### Crystals of two elements, calculated minimum direct gap and formation energy

This table holds calculated minimum direct gap and formation energy for 7 crystals of two elements. The calculations used PBEsol and were run in Quantum ESPRESSO. The atomic mass column is taken from the formula. It was not calculated.

| crystal | mean atomic mass (u) | minimum direct gap (eV) | formation energy (eV/atom) |
|---|---|---|---|
| PbF2 (Pnma) | 82 | 4.461 | −2.37 |
| LiI (zinc blende) | 67 | 4.320 | −1.38 |
| BaH2 (Pnma) | 46 | 3.164 | −0.54 |
| Si2C3 (C2/m) | 18 | 1.295 | 0.59 |
| ZrC (zinc blende) | 52 | 0.477 | −0.23 |
| SrO (zinc blende) | 52 | 3.371 | −2.65 |
| GeO2 (C2/c) | 35 | 3.624 | −1.62 |

Si2C3 has the highest formation energy in the table, at 0.59 eV/atom. SrO has the lowest, at −2.65 eV/atom. A higher formation energy tends to go with a smaller minimum direct gap. This is a tendency, not a strict rule. The tendency does not hold for LiI and SrO. Here LiI has the higher formation energy, −1.38 eV/atom against −2.65 eV/atom, but a larger minimum direct gap, 4.320 eV against 3.371 eV.